In the table, 20 point defects in crystals that contain nitrogen appear with their distance to the site's neighbours and change in volume per atom. Each value was calculated with PBEsol in Quantum ESPRESSO 7.5.

```
crystal     crystal structure                                             defect  mean distance to neighbours (Å)  change in volume (%)
B4AsN3                   Pmm2                                             25% Ge                             2.30                 48.73
ZrHf4N5                  I4/m                                             20% Cl                             2.49                  9.68
CaN2                   I4/mmm                                              25% C                             1.23                  4.76
GaAl3N4                    Cm  16.7% Pb, +2.4% biaxial strain in the (001) plane                             2.22                  4.55
Al3GaIn2N6                 Cm                                           11.1% Hg                             2.25                  2.59
Sc2GaIn2N5                R3m                                              20% C                             2.32                  2.31
GaN                  wurtzite                         Cd-doped, cell of 36 atoms                             2.17                  1.97
ScTi3N4                  R-3m                                           16.7% Nb                             2.19                  1.57
Al2PN                    P3m1                                           11.1% Se                             2.41                  1.25
AlGaIn2N4                P3m1                         Pb-doped, cell of 48 atoms                             2.21                  0.97
ZrHfN2                  P-6m2    25% O, −1.2% biaxial strain in the (0001) plane                             2.30                  0.97
Ga3PN2                     R3                         Ge-doped, cell of 24 atoms                             2.19                  0.90
YSc2N3                   Immm                                            6.67% C                             2.34                  0.69
Ba3BiN                  Pm-3m                                            14.3% C                             2.81                  0.65
CrN                    I4/mmm                          O-doped, cell of 32 atoms                             2.12                  0.56
GaIn5As2N4               P31m                         Se-doped, cell of 36 atoms                             2.62                  0.42
AlGaInN3                 P3m1                          C-doped, cell of 36 atoms                             2.07                  0.41
Hf4N3                     R3m                                            16.7% H                             2.25                 -0.03
Ti4AlN3              P6_3/mmc                                           16.7% Ge                             2.87                 -0.33
Ga2In5N7                  R3m                                           6.67% Ge                             1.90                 -1.09
```

We found no clear connection between distance to the site's neighbours and change in volume per atom among these crystals. For B4AsN3 with 25% Ge and Sc2GaIn2N5 with 20% C, the distance to the site's neighbours hardly differed (2.30 Å against 2.32 Å), yet the change in volume per atom was 48.73 % for the first and 2.31 % for the second. The distance to the site's neighbours was largest for Ti4AlN3 with 16.7% Ge and smallest for CaN2 with 25% C, with values of 2.87 Å and 1.23 Å.